Density of states near the Fermi level and distance to the site's neighbours for aluminium-doped crystals

The table lists the density of states near the Fermi level and distance to the site's neighbours of 8 aluminium-doped crystals, calculated with r2SCAN in the unnamed plane-wave code.

| crystal | crystal structure | defect | DOS within 0.4 eV of the Fermi level (states/eV per atom) | mean distance to neighbours (Å) |
|---|---|---|---|---|
| PbO2 | Pnma | Al-doped, cell of 24 atoms | 0.598 | 2.10 |
| RuB2 | Pmmn | Al-doped, cell of 24 atoms | 0.248 | 2.13 |
| Si2Ge3C | P3m1 | Al-doped, cell of 54 atoms | 0.072 | 2.37 |
| Si4Ge5Sn | R3m | Al-doped, cell of 40 atoms | 0.085 | 2.45 |
| ZnBe6Ni | R-3m | Al-doped, cell of 32 atoms | 0.174 | 2.51 |
| WSi2 | I4/mmm | Al-doped, cell of 27 atoms | 0.155 | 2.65 |
| Ta5Si3 | I4/mcm | Al-doped, cell of 32 atoms | 0.309 | 2.79 |
| V2GaC | P6_3/mmc | Al-doped, cell of 32 atoms | 0.557 | 2.81 |

The highest density of states near the Fermi level belongs to Al-doped PbO2, at 0.598 states/eV per atom. The lowest density of states near the Fermi level belongs to Al-doped Si2Ge3C, at 0.072 states/eV per atom. Across these crystals, the distance to the site's neighbours does not follow the density of states near the Fermi level in any clear way. Averaged over the 4 crystals that contain silicon, the density of states near the Fermi level is 0.155 states/eV per atom. Averaged over the others, it is 0.394 states/eV per atom.